For 9 point defects in crystals that contain lithium, the maximum atomic spin moment and gap between filled and empty levels below were calculated with AM05 in VASP. The structures had been relaxed beforehand with a different method, r2SCAN.

```
crystal	crystal structure	defect	max. spin moment of an atom (μB)	gap between filled and empty levels (eV)
Li6PBrO5	F-43m	P vacancy, cell of 51 atoms	1.0	0.00
KLi4NbO5	P-1	Li-on-Nb antisite, cell of 44 atoms	0.7	0.09
LiBiO3	R-3	Bi vacancy, cell of 39 atoms	0.6	0.10
Li3ClO	Pm-3m	N-doped, cell of 40 atoms	0.5	0.00
Li3BrCl2	Immm	Se-doped, cell of 30 atoms	0.4	0.59
Li5NCl2	R-3m	C-doped, cell of 32 atoms	0.3	0.00
Li3PS4	I-42m	P-on-S antisite, cell of 32 atoms	0.3	0.07
LiNbO3	R3c	7.14% Te	0.2	0.09
Li2NiO2	Immm	Li vacancy, cell of 44 atoms	0.1	0.00
```

In this table, gap between filled and empty levels and maximum atomic spin moment show no clear relation.